**Point defects in crystals that contain nitrogen: change in volume per atom and distance to the site's neighbours**

The table below lists the change in volume per atom and distance to the site's neighbours of 10 point defects in crystals that contain nitrogen, calculated with PBEsol in VASP.

| crystal | crystal structure | defect | change in volume (%) | mean distance to neighbours (Å) |
|---|---|---|---|---|
| Zr2HfCN2 | P3m1 | 25% S | 7.557 | 2.643 |
| YN | rock salt | 6.25% Zr | -1.557 | 2.314 |
| ZrHf7N8 | P-6m2 | 12.5% C | 1.045 | 2.245 |
| Ge3Sn3N8 | Imm2 | Bi-doped, cell of 28 atoms | 4.518 | 2.218 |
| NbN | WC type | Ti-doped, cell of 36 atoms | -0.627 | 2.202 |
| AlIn5N6 | P-4m2 | 16.7% C | 2.051 | 2.131 |
| SiGe5N8 | I-4 | In-doped, cell of 28 atoms | 3.305 | 2.078 |
| AlGaB2N4 | Cm | In-doped, cell of 32 atoms | 2.579 | 2.014 |
| B2PN | R3m | Se-doped, cell of 28 atoms | 1.216 | 1.983 |
| NaNO2 | Imm2 | S-doped, cell of 32 atoms | 1.557 | 1.519 |

- Knowing the distance to the site's neighbours of a crystal in this table tells us little about its change in volume per atom.
- Zr2HfCN2 with 25% S has the largest change in volume per atom in the table, at 7.557 %, whereas the smallest change in volume per atom belongs to YN with 6.25% Zr, at -1.557 %.
- Bi-doped Ge3Sn3N8 and Ti-doped NbN have nearly the same distance to the site's neighbours (2.218 Å and 2.202 Å), but clearly different values of change in volume per atom: 4.518 % and -0.627 %.